### Maximum atomic spin moment and maximum gap near the Fermi level for point defects in crystals that contain lithium

The following table contains calculated maximum atomic spin moment and maximum gap near the Fermi level for 8 point defects in crystals that contain lithium. All calculations used PBEsol and were run in VASP 6.6.1.

| crystal | crystal structure | defect | max. spin moment of an atom (μB) | max. gap near the Fermi level (eV) |
|---|---|---|---|---|
| LiInTe2 | I-42d | Li-on-In antisite, cell of 32 atoms | 0.001 | 1.462 |
| LiF | rock salt | F vacancy, cell of 31 atoms | 0.017 | 5.910 |
| Li7NbO6 | R3 | Li vacancy (site 3 of 3), cell of 27 atoms | 0.138 | 3.808 |
| Li2O | antifluorite | 2.5% Cd | 0.172 | 3.269 |
| Cs2LiInCl4 | P4mm | Te-doped, cell of 32 atoms | 0.422 | 2.284 |
| NaLiNb2O6 | R3 | 16.7% N | 0.502 | 1.255 |
| Li2AlGaO4 | C222_1 | 25% Ti | 0.613 | 3.791 |
| Li4CrMoO8 | Amm2 | Zn-doped, cell of 28 atoms | 0.848 | 2.401 |

The maximum atomic spin moment ranges from 0.001 μB for the Li-on-In antisite in LiInTe2 to 0.848 μB for Zn-doped Li4CrMoO8. The maximum atomic spin moment and the maximum gap near the Fermi level do not appear to be correlated in any obvious way for these crystals. A mean maximum atomic spin moment of 0.455 μB is found for the 5 crystals that contain oxygen, and a mean of 0.147 μB for all others.